Calculated change in volume per atom and substitution energy across point defects in crystals that contain tellurium

For 12 point defects in crystals that contain tellurium, we calculated change in volume per atom and substitution energy with PET-OMAD-S+D3(BJ) as implemented in UPET 0.3.1, and the results are collected below.

```
crystal,crystal structure,defect,change in volume (%),substitution energy (eV)
WTeSe,P-6m2,"I-doped, cell of 24 atoms",1.911,1.17
Sb4Te3Se3,P-1,"Bi-doped, cell of 30 atoms",0.788,1.17
MgZn5Te3S3,P3m1,"Se-doped, cell of 36 atoms",0.707,0.31
BiSb5Te6,P3m1,"Pb-doped, cell of 36 atoms",0.517,-0.40
Sb2Te2S,P3m1,"Se-doped, cell of 45 atoms",0.364,0.11
Hg2TeSe,R3m,"In-doped, cell of 28 atoms",0.346,-0.58
Sb2Te2Se,C2/m,"Bi-doped, cell of 30 atoms",-0.319,0.78
BiSbTe2Se,R3m,"Ge-doped, cell of 35 atoms",-0.999,0.05
MgZnCdTe3,P6_3mc,"Se-doped, cell of 36 atoms",-1.218,-0.74
Hg4Te3S,P-43m,"As-doped, cell of 32 atoms",-1.497,0.77
Cd2TeSe,R3m,"As-doped, cell of 28 atoms",-1.546,1.20
ZnTe,wurtzite,"P-doped, cell of 36 atoms",-1.871,0.68
```

Of all entries, As-doped Cd2TeSe has the highest substitution energy, at 1.20 eV, and Se-doped MgZnCdTe3 the lowest, at -0.74 eV. There is no obvious pattern linking the change in volume per atom to the substitution energy in these results.

A note on conventions: the defects are neutral, and atoms are exchanged with the pure elements.